The density of states near the Fermi level, surface energy and band gap in this table belong to 13 films that contain phosphorus and result from calculations with PBE in VASP.

```
crystal	crystal structure	film	DOS within 0.2 eV of the Fermi level (states/eV per atom)	surface energy (J/m²)	band gap (eV)
InSb2P3(11-20)	P-6m2	7.0 Å	0.3	0.139	0.000
RuMoP(10-10)	P-62m	5.2 Å	1.3	2.498	0.000
Sr2Cu6P5(101)	I4/mmm	4.1 Å	0.3	0.755	0.000
BaGaCuP2(100)	I-4m2	5.9 Å	0.3	0.749	0.000
VP(10-10)	NiAs type	13.6 Å	0.9	1.614	0.000
Mo2AsP(100)	Pmn2_1	9.9 Å	0.7	1.691	0.000
Ni2PI(100)	Pmn2_1	3.5 Å	0.6	0.164	0.000
CoWP(010)	Pnma	3.8 Å	1.0	2.241	0.000
LiNiP(100)	P4/nmm	5.6 Å	0.4	0.877	0.000
GaInP2(11-20)	R-3m	5.7 Å	0.8	0.669	0.000
ZrCoP2(100)	P4/nmm	5.4 Å	0.8	1.630	0.000
ZrHfNiP(010)	P2_1/m	5.4 Å	1.2	2.049	0.000
Ti2PBr(11-20)	P-6m2	10.0 Å	0.9	0.892	0.000
```

The surface energy is highest for RuMoP(10-10), at 2.498 J/m², and lowest for InSb2P3(11-20), at 0.139 J/m². You can see a tendency for the density of states near the Fermi level to be higher where the surface energy is higher. Sr2Cu6P5(101) does not fit this tendency: its surface energy is higher than that of Ni2PI(100) (0.755 J/m² against 0.164 J/m²), yet its density of states near the Fermi level is lower, 0.3 states/eV per atom against 0.6 states/eV per atom. Compare Mo2AsP(100) and Ti2PBr(11-20) as well. Of the two, Mo2AsP(100) shows the higher surface energy, 1.691 J/m² against 0.892 J/m², and still its density of states near the Fermi level of 0.7 states/eV per atom is lower than the 0.9 states/eV per atom of Ti2PBr(11-20).